Listed below are 16 crystals of four elements. For each, the volume per atom and minimum optical phonon frequency were obtained by calculation with MACE-MPA-0 in MACE 0.3.16.

| crystal | structure | volume per atom (Å³) | min. optical phonon at Γ (cm⁻¹) |
|---|---|---|---|
| TlBiSeO | C2/m | 24.75 | -153.3 |
| Sb4TeSeO4 | C2/m | 18.53 | -93.6 |
| BaSrRu2O6 | Fm-3m | 13.02 | -129.0 |
| Ti2TaNbCo8 | R3m | 12.61 | 71.1 |
| TiGe2SnO6 | Fm-3m | 12.46 | -254.2 |
| HfTiGe2O6 | Amm2 | 13.50 | -215.1 |
| Zn2CdSnO4 | P4mm | 16.13 | -130.3 |
| Cr2FeAuO4 | C2/m | 12.12 | 26.3 |
| TiTaNi2Si4 | P2/m | 13.59 | 101.8 |
| Ti2Ge3SnO9 | P4/mmm | 12.28 | -258.4 |
| Ta6AlSiC4 | P-6m2 | 12.93 | 52.5 |
| La2TiPbO6 | I4/m | 14.98 | -205.6 |
| HfAl2PbO6 | Imm2 | 10.96 | -169.7 |
| Zr2HfSnO8 | Pmm2 | 11.63 | -87.4 |
| ScNbSn2O6 | Amm2 | 14.83 | 55.8 |
| CsAuC2N2 | R-3 | 29.16 | 19.6 |

A relation between the volume per atom and the minimum optical phonon frequency is not apparent from these data. The table reports imaginary phonon frequencies with a negative sign. A structure for which such a frequency appears is not stable in the form given.